Calculated band gaps for crystals that contain bismuth

Calculations with LDA (VWN) in FLEUR MaX-R8.1 give the band gaps shown here. The set holds 14 crystals that contain bismuth. Each crystal structure was first relaxed with r2SCAN+D3(BJ), then used in these calculations. Unlike the other values, the mean atomic mass is not computed. It is read off the formula.

```
crystal        structure  band gap (eV)  mean atomic mass (u)
CuBiTeCl2           Cmcm           1.10                 94.21
BiSCl               Pnma           1.70                 92.16
Bi2SeSCl2         Pmc2_1           1.67                 99.98
Bi2Te3              R-3m           0.34                160.15
BiTeI               P3m1           1.11                154.49
BiSBr               Pnma           1.81                106.98
BiI          zinc blende           0.00                167.94
Bi2S2ICl          Pmn2_1           1.62                107.40
BiBr3             P6_322           1.90                112.17
Hg3Bi2S2Cl8         C2/m           2.83                 91.16
Bi2TeS2             R-3m           1.02                121.94
Bi4Te4SeS           P2/m           0.23                145.74
BiBrO             P4/nmm           2.06                101.63
BiTeBr              Pnma           1.13                138.83
```

There is a tendency here. Crystals with a larger band gap mostly show a lower mean atomic mass. Take BiBr3 and CuBiTeCl2. BiBr3 has the larger band gap, 1.90 eV against 1.10 eV. But its mean atomic mass is higher, 112.17 u against 94.21 u. A similar band gap does not mean a similar mean atomic mass. CuBiTeCl2 and BiTeI show this: 1.10 eV and 1.11 eV, but 94.21 u and 154.49 u. Band gap spans from 0.00 eV for BiI to 2.83 eV for Hg3Bi2S2Cl8. So Hg3Bi2S2Cl8 has the largest band gap and BiI the smallest band gap.